Computed maximum shift of a host atom, defect formation energy and outward shift of the neighbours, point defects in crystals that contain aluminium

Below are 8 point defects in crystals that contain aluminium with their maximum shift of a host atom, defect formation energy and outward shift of the neighbours, all calculated with MACE-MPA-0 using MACE 0.3.16.

| crystal | crystal structure | defect | max. shift of a host atom (Å) | defect formation energy (eV) | mean outward shift of neighbours (Å) |
|---|---|---|---|---|---|
| LaYAl2O6 | Imm2 | Y vacancy, cell of 39 atoms | 0.4 | 11.16 | 0.3 |
| AlGaIn2O6 | P-6m2 | O vacancy (next to 1 Al), cell of 29 atoms | 0.2 | 5.03 | 0.2 |
| Al2SbP | P-4m2 | P vacancy, cell of 31 atoms | 0.5 | 3.15 | −0.4 |
| Al2In4Sb3As3 | Cm | Al vacancy (next to 3 As and 1 Sb), cell of 23 atoms | 0.3 | 1.71 | −0.1 |
| Mg14ZnAl | Amm2 | Mg vacancy (site 3 of 7), cell of 31 atoms | 0.3 | 0.71 | 0.0 |
| AlInAs2 | P-4m2 | Al-on-In antisite, cell of 32 atoms | 0.2 | −0.43 | −0.2 |
| Al2SbAs | Cm | As-on-Sb antisite (site 3 of 3), cell of 24 atoms | 0.1 | −0.68 | −0.1 |
| ZnAlInSe4 | I-4 | Al-on-In antisite, cell of 35 atoms | 0.2 | −0.78 | −0.2 |

The defect formation energy ranges from −0.78 eV for the Al-on-In antisite in ZnAlInSe4 to 11.16 eV for the Y vacancy in LaYAl2O6. Crystals with a larger maximum shift of a host atom mostly have a higher defect formation energy.

Compare the Mg vacancy in Mg14ZnAl and the O vacancy in AlGaIn2O6: the Mg vacancy in Mg14ZnAl has the larger maximum shift of a host atom (0.3 Å, 0.2 Å), but the lower defect formation energy (0.71 eV, 5.03 eV). The mean defect formation energy is 0.20 eV among the 3 crystals that contain arsenic and 3.85 eV among the rest. Each defect is neutral, and its energy is taken for atoms exchanged with the pure elements.